For 13 crystals that contain oxygen, I calculated band gaps with PBEsol in GPAW, and the table collects them. The crystal structures had been relaxed with LDA before these calculations. Mean atomic masses are taken from the formulas rather than calculated.

```
crystal             band gap (eV)  mean atomic mass (u)
SiO2 (P4_12_12)              6.03                 20.03
SiO2 (P3_221)                5.92                 20.03
SiO2 (P4_2/mnm)              5.40                 20.03
Si2GeO6 (C222)               4.77                 24.98
GeO2 (P3_221)                3.52                 34.88
SiGe3O8 (Immm)               2.34                 31.16
NaTaO3 (P4/mbm)              2.30                 50.39
SnPbO3 (Amm2)                1.40                 74.78
Hf2NbIrO8 (Cmm2)             0.38                 64.17
W3MoO12 (P4/mmm)             0.18                 52.47
VOF (Pnma)                   0.00                 28.65
Re2MoO9 (P4/mmm)             0.00                 51.03
La2AlFeO6 (P4/mmm)           0.00                 45.66
```

For the 5 entries that contain silicon, the mean band gap comes to 4.89 eV. The remaining crystals average 0.97 eV. By and large, the band gap is smaller for crystals whose mean atomic mass is higher. Not every crystal follows the trend. For NaTaO3 the mean atomic mass is 50.39 u, higher than the 28.65 u of VOF, and still its band gap (2.30 eV) is larger than that of VOF (0.00 eV).

As a rule, PBEsol underestimates band gaps compared with measurement.